Densities of crystals of three elements

Here are the densities of 16 crystals of three elements, as obtained from PET-OMat-S+D3(BJ) calculations with UPET. The mean atomic mass is given by the composition, so it does not come out of the calculations.

```json
[
  {"crystal": "TiIrBr6", "structure": "C2/c", "mean atomic mass (u)": 90, "density (g/cm³)": 5.7},
  {"crystal": "W2TeSe3", "structure": "Pmm2", "mean atomic mass (u)": 122, "density (g/cm³)": 9.5},
  {"crystal": "ZnCd3S4", "structure": "P-43m", "mean atomic mass (u)": 66, "density (g/cm³)": 4.7},
  {"crystal": "MgSc2Se4", "structure": "R-3m", "mean atomic mass (u)": 61, "density (g/cm³)": 3.8},
  {"crystal": "SrZrO3", "structure": "R3m", "mean atomic mass (u)": 45, "density (g/cm³)": 5.3},
  {"crystal": "AlB5P6", "structure": "Amm2", "mean atomic mass (u)": 22, "density (g/cm³)": 2.2},
  {"crystal": "Hg2MoO4", "structure": "P2_1/c", "mean atomic mass (u)": 80, "density (g/cm³)": 7.3},
  {"crystal": "Ga3Te2Se", "structure": "Cm", "mean atomic mass (u)": 91, "density (g/cm³)": 5.3},
  {"crystal": "ZrSn3S8", "structure": "P2/m", "mean atomic mass (u)": 59, "density (g/cm³)": 4.3},
  {"crystal": "CdHg3Br8", "structure": "P-42m", "mean atomic mass (u)": 113, "density (g/cm³)": 5.6},
  {"crystal": "Sb4Te3Se3", "structure": "C2/m", "mean atomic mass (u)": 111, "density (g/cm³)": 6.3},
  {"crystal": "In2AsP", "structure": "P-4m2", "mean atomic mass (u)": 84, "density (g/cm³)": 5.2},
  {"crystal": "TiSi4C5", "structure": "R3m", "mean atomic mass (u)": 22, "density (g/cm³)": 3.4},
  {"crystal": "CsMgF3", "structure": "cubic perovskite", "mean atomic mass (u)": 43, "density (g/cm³)": 4.7},
  {"crystal": "TaCuS3", "structure": "Pnma", "mean atomic mass (u)": 68, "density (g/cm³)": 6.0},
  {"crystal": "AlInSe2", "structure": "Cm", "mean atomic mass (u)": 75, "density (g/cm³)": 4.9}
]
```

The density ranges from 2.2 g/cm³ for AlB5P6 up to 9.5 g/cm³ for W2TeSe3. There is a tendency for the mean atomic mass to be higher where the density is higher. An exception to this is Hg2MoO4 compared with CdHg3Br8. Its density is higher (7.3 g/cm³ against 5.6 g/cm³), and still its mean atomic mass (80 u) is lower than that of CdHg3Br8 (113 u). Comparing CdHg3Br8 with Hg2MoO4, the mean atomic mass favours CdHg3Br8, yet Hg2MoO4 is denser. The atoms of CdHg3Br8 occupy 33.194 Å³ each, against 18.191 Å³ in Hg2MoO4, and since density is mass per atom over volume per atom, this accounts for the result. The trend also fails for TaCuS3 and Ga3Te2Se. For TaCuS3 the density is 6.0 g/cm³, against 5.3 g/cm³ for Ga3Te2Se, so its density is higher. Its mean atomic mass, however, is lower: 68 u compared with 91 u. The heavier atoms of Ga3Te2Se would raise its density, but its volume per atom is 28.237 Å³ against 18.932 Å³ for TaCuS3. Density is the ratio of the two quantities, and the volume difference outweighs the mass difference.